**Calculated minimum optical phonon frequency and mean nearest-neighbour distance for crystals of four elements**

We calculated minimum optical phonon frequency and mean nearest-neighbour distance for 9 crystals of four elements with SevenNet-0+D3(BJ), using SevenNet, and put the results in the table below. The mean atomic mass follows directly from the chemical formula, so no calculation was needed for it.

| crystal | min. optical phonon at Γ (cm⁻¹) | mean atomic mass (u) | mean nearest-neighbour distance (Å) |
|---|---|---|---|
| Sr2HfTiO6 (I4/m) | -39.2 | 49.76 | 2.1105 |
| Sr2CdTeO6 (C2/m) | 76.3 | 51.12 | 2.0875 |
| Bi2Sb2Te5Se (C2/m) | 30.4 | 137.85 | 3.0272 |
| Y4Zr3HfO14 (R-3m) | 20.2 | 46.90 | 2.1370 |
| CaHf2PbO6 (P4/mmm) | -194.6 | 70.03 | 2.2208 |
| BiSb3Te3S3 (Cm) | 22.7 | 105.32 | 2.8198 |
| MgZnCd2Se4 (P3m1) | 26.1 | 78.80 | 2.5468 |
| Mg4ZnCdO6 (P-3m1) | 72.6 | 30.92 | 2.1331 |
| ScAl2GaO6 (Cm) | 21.0 | 26.46 | 1.8894 |

Between mean atomic mass and minimum optical phonon frequency there's no clear relation in this table. Sr2CdTeO6 has the highest minimum optical phonon frequency here, 76.3 cm⁻¹. At the other end is CaHf2PbO6, with -194.6 cm⁻¹. If you split off the 3 crystals that contain hafnium, their average minimum optical phonon frequency is -71.2 cm⁻¹, compared with 41.5 cm⁻¹ for the others. Look for minus signs in the phonon column. A negative value here stands for an imaginary frequency, and that tells us the structure is not stable as it is. Not all of these crystals are known to be makeable. Some exist only on paper, and calculations like these don't settle the question.